The table lists minimum optical phonon frequency and formation energy for 8 crystals of space group P3m1. All values were calculated at the PET-OMAD-S level with UPET.

```
crystal     min. optical phonon at Γ (cm⁻¹)  formation energy (eV/atom)
ScAlBN3                                40.6                     −1.0533
MgZn2SeS2                              49.4                     −0.9200
Y2GaBN4                              −312.4                     −0.7094
Zn3Cd3Se5S                             23.8                     −0.6135
ZrNb3Al2C2                             76.6                     −0.6130
BePb2SeS2                             −88.9                     −0.4324
Al3In3As5P                             29.8                     −0.3014
HfSi4C5                                40.0                     −0.1306
```

In these crystals, formation energy and minimum optical phonon frequency do not appear to be related in any clear way. Negative values in the phonon table stand for imaginary frequencies. An imaginary frequency means the structure is not stable in this form. Some of these crystals exist only on paper. Calculations of this kind do not tell us which ones can be made.